Calculated with PBEsol in the unnamed code, the density, Debye temperature and formation energy of 13 crystals that contain cerium are collected in the table below.

```
crystal	density (g/cm³)	elastic Debye temperature (K)	formation energy (eV/atom)
RbCeSeO (Pmm2)	4.37	166.6	-1.821
Ce2ZrS6 (P-3m1)	4.84	272.9	-1.678
CeNiAs (P6_3/mmc)	8.18	322.4	-1.007
Ce3TiO8 (C2/m)	6.81	378.9	-3.259
Ce3SnO8 (C2/m)	7.29	416.7	-2.946
LaCe2O3 (P-3m1)	8.40	419.4	-2.940
Ce2GdO3 (P-3m1)	9.20	425.5	-2.951
Ce2YO3 (P-3m1)	8.02	463.1	-2.961
Ce3HfO8 (C2/m)	8.05	467.2	-3.470
Ce3ZrO8 (P4/mmm)	7.07	494.6	-3.466
Ce3ZrO8 (Pm-3m)	7.07	495.8	-3.465
Ce3ZrO8 (C2/m)	7.07	495.9	-3.470
CeZr3O8 (Pm-3m)	6.59	577.3	-3.450
```

Crystals with a higher formation energy mostly have a lower Debye temperature. Compare CeZr3O8 with Ce3HfO8: the formation energy is -3.450 eV/atom against -3.470 eV/atom, while the Debye temperature is 577.3 K against 467.2 K, so CeZr3O8 has the higher Debye temperature despite the higher formation energy.

The highest Debye temperature in the table belongs to CeZr3O8, at 577.3 K, and the lowest to RbCeSeO, at 166.6 K. Replacing one element by the next heavier one in its group does not shift the Debye temperature steadily: Ce3TiO8 378.9 K, Ce3ZrO8 (C2/m) 495.9 K, Ce3HfO8 467.2 K.